## Crystals of space group R3m that contain carbon and their calculated longitudinal speed of sound, Debye temperature and elastic constant C12

For 12 crystals of space group R3m that contain carbon the table gives longitudinal speed of sound, Debye temperature and elastic constant C12. The numbers were calculated with PET-OMat-S, run in UPET.

```
crystal   longitudinal speed of sound (km/s)  elastic Debye temperature (K)  C12 (GPa)
HfAlSiC                                5.440                         363.73      82.80
Ti3VWC5                                8.351                         758.73     148.20
ZrHf4CN4                               5.976                         499.63     139.27
HfWSiC                                 4.510                         246.49     139.26
HfMoSiC                                5.041                         291.42     126.92
Ge3C                                   5.144                         371.47      44.20
TiCrSiC                                6.448                         373.97     108.07
HfSiC2                                 5.681                         387.92      87.25
TiTaC                                  4.937                         314.58     107.35
Si6SnC7                                9.926                         903.84      85.52
SiGePbC                                4.297                         288.91      46.75
HfCrSiC                                5.196                         346.27     108.78
```

Crystals with a higher longitudinal speed of sound tend to have a higher Debye temperature as well, though not in every case. Compare HfAlSiC and Ge3C. The longitudinal speed of sound of HfAlSiC is higher (5.440 km/s against 5.144 km/s), but its Debye temperature is lower (363.73 K against 371.47 K).